Exercise on point defects in crystals that contain nickel: density of states near the Fermi level and outward shift of the neighbours

We start from 9 point defects in crystals that contain nickel. For each of them the table gives the density of states near the Fermi level and outward shift of the neighbours, calculated at the PBE level with VASP.

```
crystal   crystal structure                                       defect  DOS within 0.4 eV of the Fermi level (states/eV per atom)  mean outward shift of neighbours (Å)
NiSb2                  Pnnm                 Ni vacancy, cell of 23 atoms                                                      0.477                                   0.0
Zr2Ni                I4/mcm                 Ni vacancy, cell of 23 atoms                                                      1.204                                   0.0
CoNiCu4                R-3m          Cu-on-Ni antisite, cell of 24 atoms                                                      0.981                                   0.0
MnNi3            Cu3Au type          Ni-on-Mn antisite, cell of 32 atoms                                                      1.126                                   0.0
Zn2AlNi3             P4/mmm  Ni vacancy (14-fold site), cell of 23 atoms                                                      0.464                                   0.0
Ni2B                 I4/mcm           Ni-on-B antisite, cell of 24 atoms                                                      0.772                                   0.1
Al3NiRu                I4mm          Ru-on-Ni antisite, cell of 25 atoms                                                      0.320                                   0.0
FeNiP                 P-62m          Fe-on-Ni antisite, cell of 27 atoms                                                      0.709                                   0.0
CoNi3Si8               Cmmm  Si vacancy (next to 4 Ni), cell of 23 atoms                                                      0.276                                   0.0
```

The density of states near the Fermi level does not follow the outward shift of the neighbours in any recognisable way in this set. No crystal in the table exceeds the Ni vacancy in Zr2Ni in density of states near the Fermi level (1.204 states/eV per atom), and none falls below the Si vacancy in CoNi3Si8 (0.276 states/eV per atom).